# Computed formation energy and mean nearest-neighbour distance of crystals of space group Cm

Each row is one of 20 crystals of space group Cm. The columns give the formation energy and mean nearest-neighbour distance. These are calculated values, obtained with PBEsol in CP2K 2026.2.

```
crystal,formation energy (eV/atom),mean nearest-neighbour distance (Å)
Nb2B2SO7,-2.2269,1.6063
ZrSi3O8,-2.6602,1.7418
Sc2TiSiO7,-3.2916,1.7815
ScTaNbAlO8,-3.0664,1.9012
Ga3InO6,-1.7095,1.9251
Ta3SbN4O4,-1.5976,1.9398
MnCo2Ni4PtB8,-0.3258,1.9400
ZrHfTi2O8,-3.3362,1.9480
HfTiN2,-2.0257,2.1460
ZrHfCN,-1.5888,2.2801
Lu2AlGaS5O,-1.6365,2.2891
Cd2Cu2SeS3,-0.3359,2.3380
Al3Ga2InAs6,-0.3335,2.4857
Au2GeSe3,0.0135,2.5006
Ni3SiSn3,-0.1550,2.5010
TiSn3Te3SeS4,-0.4227,2.6269
TaAg2Pt2,-0.2651,2.7354
Sr3CdSiGe4,-0.4241,2.8026
Sb4Te3Se2S,0.0291,2.8124
Pt2SnPb7,-0.0980,2.9119
```

Crystals with a higher formation energy mostly have a larger mean nearest-neighbour distance as well. There are exceptions. One exception is Nb2B2SO7. It has a higher formation energy than ZrHfTi2O8 (-2.2269 eV/atom against -3.3362 eV/atom), but its mean nearest-neighbour distance is smaller (1.6063 Å against 1.9480 Å). Among these crystals, the mean nearest-neighbour distance of Pt2SnPb7 is largest, at 2.9119 Å. The mean nearest-neighbour distance of Nb2B2SO7 is smallest, at 1.6063 Å.